### Calculated work function and mean nearest-neighbour distance for films with (110) faces that contain platinum

With r2SCAN in VASP, the work function and mean nearest-neighbour distance were calculated for 15 films with (110) faces that contain platinum. The results are listed in the table.

| crystal | crystal structure | film | work function (eV) | mean nearest-neighbour distance (Å) |
|---|---|---|---|---|
| YPtBi(110) | half-Heusler | 9.5 Å | 3.60 | 2.803 |
| LiSc2Pt(110) | Heusler | 6.9 Å | 3.50 | 2.797 |
| LiCdPtSn(110) | F-43m | 6.9 Å | 4.15 | 2.789 |
| YPtSb(110) | half-Heusler | 11.5 Å | 3.61 | 2.772 |
| PdPt(110) | P4/mmm | 5.8 Å | 5.35 | 2.718 |
| Cs2PdPt2Se4(110) | Fmmm | 8.6 Å | 4.28 | 2.698 |
| PtSn4(110) | Ccce | 5.6 Å | 4.47 | 2.683 |
| MnPt(110) | P4/mmm | 10.1 Å | 4.54 | 2.671 |
| Nb2PtRu(110) | P4/mmm | 8.1 Å | 4.53 | 2.666 |
| AlPt(110) | CsCl type | 6.5 Å | 4.86 | 2.601 |
| Cu2AgPt(110) | Pmm2 | 8.8 Å | 4.87 | 2.588 |
| NiPtRu2(110) | Pmmm | 4.3 Å | 5.31 | 2.515 |
| Al3NiPtRh(110) | P4mm | 4.1 Å | 5.00 | 2.508 |
| Al2Pt(110) | antifluorite | 8.3 Å | 4.52 | 2.494 |
| NiPtSi2(110) | P4mm | 4.6 Å | 4.97 | 2.330 |

The work function and the mean nearest-neighbour distance tend to move in opposite directions. A larger work function is mostly found with a smaller mean nearest-neighbour distance. PdPt(110) is an exception. Its work function is larger than that of Al2Pt(110) (5.35 eV against 4.52 eV). Yet its mean nearest-neighbour distance, 2.718 Å, is larger than that of Al2Pt(110), 2.494 Å. Of all entries, the mean nearest-neighbour distance of YPtBi(110) is largest (2.803 Å). That of NiPtSi2(110) is smallest (2.330 Å).